## Minimum direct gap, electron affinity, surface energy and mean nearest-neighbour distance of films that contain oxygen

Below are 14 films that contain oxygen. Their minimum direct gap, electron affinity, surface energy and mean nearest-neighbour distance were calculated with PBEsol. The program was Quantum ESPRESSO.

| crystal | crystal structure | film | minimum direct gap (eV) | electron affinity (eV) | surface energy (J/m²) | mean nearest-neighbour distance (Å) |
|---|---|---|---|---|---|---|
| Ta2ZnO6(001) | P4_2/mnm | 4.6 Å | 0.64 | 7.5 | 2.789 | 1.85 |
| Ba2TaBiO6(010) | C2/m | 9.0 Å | 0.88 | 3.6 | 0.915 | 2.13 |
| ZnO(10-10) | wurtzite | 11.2 Å | 0.89 | 5.0 | 0.992 | 1.92 |
| LaCuSeO(100) | P4/nmm | 6.0 Å | 1.03 | 2.4 | 0.852 | 2.32 |
| SnSiO4(010) | P2_1/c | 9.1 Å | 2.00 | 5.8 | 1.108 | 1.79 |
| ScInO3(11-20) | P3m1 | 8.4 Å | 2.24 | 3.8 | 1.331 | 2.03 |
| Al2CO(11-20) | P-6m2 | 3.5 Å | 2.50 | 3.3 | 1.247 | 1.90 |
| LaNbSi2O8(100) | I-4m2 | 10.3 Å | 2.55 | 4.5 | 0.445 | 1.73 |
| ZrO2(001) | P4_2/mnm | 4.8 Å | 2.56 | 2.1 | 2.173 | 2.00 |
| TaInO4(001) | P2/c | 5.2 Å | 2.80 | 4.1 | 1.312 | 1.91 |
| MgO(10-10) | P6_3/mmc | 18.1 Å | 3.12 | 2.1 | 1.150 | 2.00 |
| Mg2Ge3O8(100) | C2/m | 14.6 Å | 3.50 | 2.3 | 0.853 | 1.89 |
| La2ScAlO6(11-20) | R-3 | 5.6 Å | 3.95 | 2.1 | 1.117 | 1.98 |
| KCaCO3F(11-20) | P-6m2 | 12.7 Å | 4.11 | 1.7 | 0.462 | 1.76 |

Crystals with a larger minimum direct gap mostly have a smaller electron affinity. Not every pair follows the trend. For LaNbSi2O8(100), the minimum direct gap is 2.55 eV and the electron affinity is 4.5 eV. For LaCuSeO(100), they are 1.03 eV and 2.4 eV. So LaNbSi2O8(100) has the larger minimum direct gap but the larger electron affinity. Take the 3 crystals that contain tantalum. Their electron affinities average 5.1 eV. The remaining crystals average 3.2 eV. Compare LaNbSi2O8(100) with ZrO2(001). The minimum direct gap is almost equal, 2.55 eV against 2.56 eV. The electron affinity is not, 4.5 eV against 2.1 eV. The electron affinity ranges from 1.7 eV for KCaCO3F(11-20) to 7.5 eV for Ta2ZnO6(001).